Computed with PBEsol (VASP): band gap, minimum optical phonon frequency and maximum zone-centre phonon frequency without LO shift for 6 crystals of space group P-3m1 that contain oxygen.

| crystal | band gap (eV) | min. optical phonon at Γ (cm⁻¹) | max. phonon at Γ, no LO shift (cm⁻¹) |
|---|---|---|---|
| Li2AlGaO4 | 3.138 | -221.03 | 960.94 |
| ScGaCu2O4 | 1.047 | 42.97 | 743.76 |
| YIn2BiO6 | 1.276 | 26.33 | 610.38 |
| Ga2O3 | 2.358 | -83.10 | 540.24 |
| Ce2YO3 | 0.000 | 118.06 | 407.53 |
| LaCe2O3 | 0.000 | 109.09 | 387.11 |

The band gap averages 2.181 eV over the 3 crystals that contain gallium and 0.425 eV over the rest. A larger band gap usually goes with a lower minimum optical phonon frequency. The band gaps here are from PBEsol, which typically gives values smaller than measured. A negative frequency in this table stands for an imaginary one, so the structure is not stable in this form.